## Table of elastic constant C13, elastic constant C12 and maximum zone-centre phonon frequency without LO shift for crystals that contain barium

This table covers 7 crystals that contain barium. It gives their elastic constant C13, elastic constant C12 and maximum zone-centre phonon frequency without LO shift, calculated with SevenNet-0. The program was SevenNet.

```
crystal	structure	C13 (GPa)	C12 (GPa)	max. phonon at Γ, no LO shift (cm⁻¹)
Ba2CaHf3O9	P-3m1	106.53	100	793
BaSrHfTiO6	P4/nmm	91.48	105	842
Ba3Sn2O7	I4/mmm	66.96	58	599
BaCo2AsP	I4mm	61.82	51	353
Ba3Mg2HgB3O9F3	R3	45.85	68	1266
BaSnO2	R3m	31.80	63	441
Rb2Ba3Sr3	R3m	8.40	14	106
```

- Of all entries, Ba3Mg2HgB3O9F3 has the highest maximum zone-centre phonon frequency without LO shift: 1266 cm⁻¹. At the other end is Rb2Ba3Sr3, with 106 cm⁻¹.
- There is a positive tendency. Where the maximum zone-centre phonon frequency without LO shift is higher, the elastic constant C12 is mostly higher too.
- An exception: Ba3Sn2O7 has a higher maximum zone-centre phonon frequency without LO shift than BaSnO2 (599 cm⁻¹ against 441 cm⁻¹). Its elastic constant C12 is lower all the same (58 GPa against 63 GPa).